Calculated shear modulus, bulk modulus and mean nearest-neighbour distance for crystals that contain europium

The following 14 crystals that contain europium were calculated with MACE-MPA-0 in MACE. The table gives their shear modulus, bulk modulus and mean nearest-neighbour distance.

```
crystal      structure  shear modulus (GPa)  bulk modulus (GPa)  mean nearest-neighbour distance (Å)
EuTiSO2         P4/mmm                 71.3              135.83                                2.229
EuLu3Cd2Hg2      P-4m2                 26.5               54.78                                3.187
EuAlPtGe2         Imm2                 38.7               83.53                                2.620
EuZrSO2         P4/mmm                 46.3               83.24                                2.359
Eu2Al5GaPt2       Amm2                 37.7               76.84                                2.636
Eu2ZrTiO6       P4/mmm                 91.8              165.66                                2.153
KEuAl2Au2           Cm                 16.2               35.77                                2.821
Eu3Zn6As4P2       C2/m                 32.5               61.45                                2.598
EuCd2SbAs         P3m1                 17.9               45.36                                2.895
EuHfSO2         P4/mmm                 51.8               99.79                                2.329
EuZn2AsP          P3m1                 32.4               62.25                                2.606
EuSnN2            P3m1                  6.5               67.27                                2.156
EuTe         rock salt                 24.4               38.72                                3.263
BaEuTi2O6       P4/mmm                 95.6              175.07                                2.141
```

As a rule, the shear modulus rises as the bulk modulus rises, although individual crystals deviate. One exception is EuSnN2 compared with EuLu3Cd2Hg2. Its bulk modulus of 67.27 GPa exceeds the 54.78 GPa of EuLu3Cd2Hg2, while its shear modulus of 6.5 GPa is lower than the 26.5 GPa of EuLu3Cd2Hg2.

BaEuTi2O6 shows the highest shear modulus in the table (95.6 GPa). The lowest shear modulus belongs to EuSnN2 (6.5 GPa). The group series EuTiSO2 71.3 GPa, EuZrSO2 46.3 GPa, EuHfSO2 51.8 GPa shows no monotonic trend in the shear modulus. Averaged over the 3 crystals that contain titanium, the shear modulus is 86.2 GPa. For the rest of the table the mean is 30.1 GPa.